Elastic constant C44, bulk modulus, volume per atom and Poisson's ratio computed for crystals that contain zinc

The following table reports the elastic constant C44, bulk modulus, volume per atom and Poisson's ratio of 14 crystals that contain zinc. All values were computed at the PET-OMAD-S level with UPET.

\begin{tabular}{lrrrrr}
\hline
crystal & structure & C44 (GPa) & bulk modulus (GPa) & volume per atom (Å³) & Poisson's ratio \\
\hline
ZnB12C2 & R-3m & 135.8 & 198.02 & 7.71 & 0.1344 \\
ZnRu2Si & P4/mmm & 113.0 & 211.56 & 12.69 & 0.3039 \\
MgZnCu2 & Heusler & 71.3 & 93.12 & 13.43 & 0.3512 \\
ScZnAlPd & F-43m & 62.1 & 112.46 & 15.68 & 0.3559 \\
Zn2PbN2 & P-3m1 & 53.0 & 115.19 & 13.63 & 0.3090 \\
ZnAg3 & Cu3Au type & 50.4 & 110.58 & 15.88 & 0.3485 \\
TiZnO3 & R-3 & 35.3 & 183.54 & 10.23 & 0.3661 \\
ZnCuAgSiSe4 & I-4 & 31.8 & 66.17 & 22.11 & 0.3448 \\
ZnBeTeSe & R3m & 28.3 & 59.57 & 22.19 & 0.2671 \\
MgZnSn & half-Heusler & 25.3 & 54.61 & 21.26 & 0.3241 \\
Zn2TeS & P3m1 & 19.8 & 58.85 & 23.48 & 0.3069 \\
Zn2HgTeSe2 & P3m1 & 17.8 & 52.58 & 26.27 & 0.3312 \\
Zn2CdTe3 & P3m1 & 17.1 & 45.04 & 30.02 & 0.3107 \\
Ti2ZnN2 & P4mm & 12.3 & 105.36 & 14.51 & 0.3693 \\
\hline
\end{tabular}

The bulk modulus tends to be lower where the volume per atom is larger, although the trend is not strict. One departure from the trend involves ScZnAlPd and MgZnCu2: ScZnAlPd has the larger volume per atom of the two (15.68 Å³ versus 13.43 Å³) but the higher bulk modulus (112.46 GPa versus 93.12 GPa).

The trend is also broken by ZnBeTeSe relative to MgZnSn: despite a larger volume per atom (22.19 Å³ versus 21.26 Å³), ZnBeTeSe shows a bulk modulus of 59.57 GPa, which is higher than the 54.61 GPa of MgZnSn. Among the crystals considered, Zn2CdTe3 has the largest volume per atom (30.02 Å³) and ZnB12C2 the smallest (7.71 Å³).